What follows is a set of 12 point defects in crystals that contain carbon, with the change in volume per atom and distance to the site's neighbours of each worked out by calculation with r2SCAN in VASP 6.6.1.

\begin{tabular}{lrrrr}
\hline
crystal & crystal structure & defect & change in volume (\%) & mean distance to neighbours (Å) \\
\hline
Ti2GeC & P6\_3/mmc & 25\% Si & 5.139 & 2.65 \\
NbVCO & R3m & 14.3\% P & 3.815 & 2.40 \\
Si4C & I-4m2 & 6.25\% Sb & 3.061 & 2.49 \\
Ti4WC5 & R-3m & 25\% Nb & 2.110 & 2.21 \\
SiC & P6\_3mc & 2.78\% Ag & 1.171 & 2.14 \\
Nb2AsC & P6\_3/mmc & 25\% B & 0.824 & 2.29 \\
TaC & rock salt & Na-doped, cell of 54 atoms & 0.234 & 2.30 \\
Nb4P3C & P3m1 & 16.7\% S & 0.183 & 2.62 \\
SrHfB2C2 & P-3m1 & N-doped, cell of 24 atoms & 0.010 & 1.75 \\
Ti2CN & Pmm2 & 25\% O & -1.036 & 2.23 \\
Sc2C & CdI2 type & Ta-doped, cell of 27 atoms & -1.948 & 2.10 \\
Si5C & P-6m2 & 3.33\% B & -3.130 & 1.69 \\
\hline
\end{tabular}

On the whole, crystals with a larger distance to the site's neighbours also have a larger change in volume per atom, though the rule is not strict. The trend is not without exceptions. The distance to the site's neighbours of Nb4P3C with 16.7% S is larger than that of Ti4WC5 with 25% Nb, 2.62 Å compared with 2.21 Å, but the change in volume per atom of Nb4P3C with 16.7% S is smaller: 0.183 % against 2.110 %. Another pair that goes against the trend is Na-doped TaC and SiC with 2.78% Ag. Although Na-doped TaC has a larger distance to the site's neighbours (2.30 Å, against 2.14 Å for SiC with 2.78% Ag), its change in volume per atom is smaller: 0.234 % as opposed to 1.171 %. Averaged over the 3 crystals that contain niobium, the distance to the site's neighbours is 2.44 Å. For the others, it is 2.17 Å. Of all the crystals here, Ti2GeC with 25% Si has the largest distance to the site's neighbours, at 2.65 Å, and Si5C with 3.33% B the smallest distance to the site's neighbours, at 1.69 Å. The distance to the site's neighbours of Ti2GeC with 25% Si (2.65 Å) is close to that of Nb4P3C with 16.7% S (2.62 Å), but the change in volume per atom is not: 5.139 % for Ti2GeC with 25% Si, 0.183 % for Nb4P3C with 16.7% S.